**Results for crystals of the CsCl type: lattice parameter a and maximum zone-centre phonon frequency without LO shift**

The table lists the lattice parameter a and maximum zone-centre phonon frequency without LO shift of 6 crystals of the CsCl type, all calculated with AM05 in Quantum ESPRESSO.

```json
[
  {"crystal": "MgRh", "a (Å)": 3.0899, "max. phonon at Γ, no LO shift (cm⁻¹)": 288},
  {"crystal": "YMg", "a (Å)": 3.7734, "max. phonon at Γ, no LO shift (cm⁻¹)": 229},
  {"crystal": "LaMg", "a (Å)": 3.9226, "max. phonon at Γ, no LO shift (cm⁻¹)": 204},
  {"crystal": "InRh", "a (Å)": 3.1887, "max. phonon at Γ, no LO shift (cm⁻¹)": 181},
  {"crystal": "CsCl", "a (Å)": 4.1527, "max. phonon at Γ, no LO shift (cm⁻¹)": 75},
  {"crystal": "CsI", "a (Å)": 4.6152, "max. phonon at Γ, no LO shift (cm⁻¹)": 47}
]
```

At the top of the maximum zone-centre phonon frequency without LO shift range stands MgRh with 288 cm⁻¹. At the bottom stands CsI with 47 cm⁻¹. In most pairs of crystals, the one with the higher maximum zone-centre phonon frequency without LO shift has the smaller lattice parameter a. An exception appears between YMg (maximum zone-centre phonon frequency without LO shift 229 cm⁻¹, lattice parameter a 3.7734 Å) and InRh (maximum zone-centre phonon frequency without LO shift 181 cm⁻¹, lattice parameter a 3.1887 Å). The maximum zone-centre phonon frequency without LO shift is higher for YMg, but its lattice parameter a is larger. Crystals that contain magnesium (3 in the table) reach a mean maximum zone-centre phonon frequency without LO shift of 240 cm⁻¹, compared with 101 cm⁻¹ for the rest.